Here we look at 19 tin vacancies. For each one, the table gives the defect formation energy and outward shift of the neighbours, calculated with SevenNet-l3i5 using SevenNet.

| crystal | crystal structure | defect | defect formation energy (eV) | mean outward shift of neighbours (Å) |
|---|---|---|---|---|
| Mg2SnS3 | Immm | Sn vacancy, cell of 29 atoms | −0.116 | 0.0 |
| Ge2Sn3 | R-3m | Sn vacancy (next to 4 Sn), cell of 29 atoms | 0.723 | −0.5 |
| CuAg5Sn2 | Pmm2 | Sn vacancy (site 1 of 2), cell of 31 atoms | 1.012 | −0.1 |
| GeSn | Pmma | Sn vacancy, cell of 31 atoms | 1.055 | −0.5 |
| SiGe6Sn5 | P3m1 | Sn vacancy (site 1 of 5), cell of 35 atoms | 1.570 | −0.5 |
| Si4Ge7Sn3 | I-4m2 | Sn vacancy (site 2 of 2), cell of 27 atoms | 1.844 | −0.4 |
| Si4Sn | Cm | Sn vacancy (site 1 of 2), cell of 29 atoms | 2.187 | −0.4 |
| Si7Sn5 | P3m1 | Sn vacancy (site 5 of 5), cell of 35 atoms | 2.380 | −0.5 |
| Si3Sn9O16 | C222 | Sn vacancy (site 2 of 3), cell of 27 atoms | 2.407 | 0.2 |
| Si4Ge3Sn4C5 | Pm | Sn vacancy (site 1 of 4), cell of 31 atoms | 2.714 | 0.2 |
| SnSe2 | – | Sn vacancy, sheet, cell of 35 atoms | 3.827 | 0.1 |
| SnC | zinc blende | Sn vacancy, cell of 31 atoms | 6.219 | 0.3 |
| Si3GeSn2N8 | Pm | Sn vacancy (site 2 of 2), cell of 27 atoms | 7.198 | 0.1 |
| Ge2SnN4 | P2_1/m | Sn vacancy, cell of 27 atoms | 7.973 | 0.0 |
| ZnCdSn2O6 | R3 | Sn vacancy (site 2 of 2), cell of 39 atoms | 9.247 | 0.3 |
| BaSnO3 | cubic perovskite | Sn vacancy, cell of 39 atoms | 9.405 | 0.1 |
| MgCdSn2O6 | Cm | Sn vacancy (site 2 of 2), cell of 29 atoms | 10.114 | 0.3 |
| GeSnO4 | Cmmm | Sn vacancy, cell of 23 atoms | 10.475 | 0.1 |
| HfSn3O8 | C2/m | Sn vacancy (site 1 of 2), cell of 35 atoms | 11.428 | 0.1 |

In this table, a larger outward shift of the neighbours mostly comes with a higher defect formation energy. We should read this as a tendency, since not every pair of crystals follows it. We can see an exception when we compare the Sn vacancy in Mg2SnS3 with the Sn vacancy in Si7Sn5. The Sn vacancy in Mg2SnS3 has the larger outward shift of the neighbours (0.0 Å against −0.5 Å), and yet its defect formation energy of −0.116 eV is lower than the 2.380 eV of the Sn vacancy in Si7Sn5. We find another exception in the Sn vacancy in SnC and the Sn vacancy in GeSnO4. Although the outward shift of the neighbours is larger for the Sn vacancy in SnC (0.3 Å) than for the Sn vacancy in GeSnO4 (0.1 Å), the defect formation energy of the Sn vacancy in SnC, 6.219 eV, is lower than that of the Sn vacancy in GeSnO4, which is 10.475 eV.